# Volume per atom and density of crystals that contain lead

The following table contains calculated values of volume per atom and density for 8 crystals that contain lead. The calculations were carried out in VASP 6.6.1 with HSE12s. It should be kept in mind that the mean atomic mass follows from the formula and is not a result of the calculations.

```
crystal,volume per atom (Å³),mean atomic mass (u),density (g/cm³)
HfPbO3 (R3m),14.051,86.7,10.251
BaPb2 (CdI2 type),37.838,183.9,8.071
PbTiO3 (R3m),12.239,60.6,8.224
BaSrPb4 (P2_1/m),36.492,175.6,7.992
PbZrO3 (R3m),14.502,69.3,7.933
SnPbO3 (R3m),13.609,74.8,9.125
BaSrPb4 (P2/m),36.510,175.6,7.988
SrPb2 (CdI2 type),35.146,167.3,7.906
```

A larger volume per atom mostly goes with a higher mean atomic mass in this table, but not in every case. An exception to this tendency is formed by PbZrO3 and HfPbO3. The volume per atom of PbZrO3 is larger (14.502 Å³ against 14.051 Å³), yet its mean atomic mass (69.3 u) is lower than that of HfPbO3 (86.7 u). For BaPb2, the volume per atom is largest in the table, at 37.838 Å³. For PbTiO3, it is smallest, at 12.239 Å³.